Using SevenNet 0.13.0 at the SevenNet-l3i5 level, the formation energy and mean nearest-neighbour distance were computed for 8 crystals of two elements, and the table below reports them.

```json
[
  {"crystal": "HfO2", "structure": "P3_121", "formation energy (eV/atom)": -3.28, "mean nearest-neighbour distance (Å)": 1.95},
  {"crystal": "GeO2", "structure": "fluorite", "formation energy (eV/atom)": -1.00, "mean nearest-neighbour distance (Å)": 2.10},
  {"crystal": "PbO2", "structure": "rutile", "formation energy (eV/atom)": -0.83, "mean nearest-neighbour distance (Å)": 2.19},
  {"crystal": "ZnNi", "structure": "CsCl type", "formation energy (eV/atom)": -0.26, "mean nearest-neighbour distance (Å)": 2.50},
  {"crystal": "CuPt", "structure": "NiAs type", "formation energy (eV/atom)": -0.15, "mean nearest-neighbour distance (Å)": 2.67},
  {"crystal": "PdPt2", "structure": "P-3m1", "formation energy (eV/atom)": -0.02, "mean nearest-neighbour distance (Å)": 2.80},
  {"crystal": "Au3Pt", "structure": "C2/m", "formation energy (eV/atom)": 0.03, "mean nearest-neighbour distance (Å)": 2.87},
  {"crystal": "CaPd", "structure": "CsCl type", "formation energy (eV/atom)": -0.68, "mean nearest-neighbour distance (Å)": 3.06}
]
```

Of the crystals in the table, CaPd has the largest mean nearest-neighbour distance, at 3.06 Å, and HfO2 the smallest mean nearest-neighbour distance, at 1.95 Å. Across the table, crystals with a higher formation energy mostly have a larger mean nearest-neighbour distance as well, although the link is not strict. The tendency does not hold for CuPt and CaPd. Here the crystal with the higher formation energy is CuPt (−0.15 eV/atom against −0.68 eV/atom), but the mean nearest-neighbour distance of CuPt (2.67 Å) is smaller than that of CaPd (3.06 Å).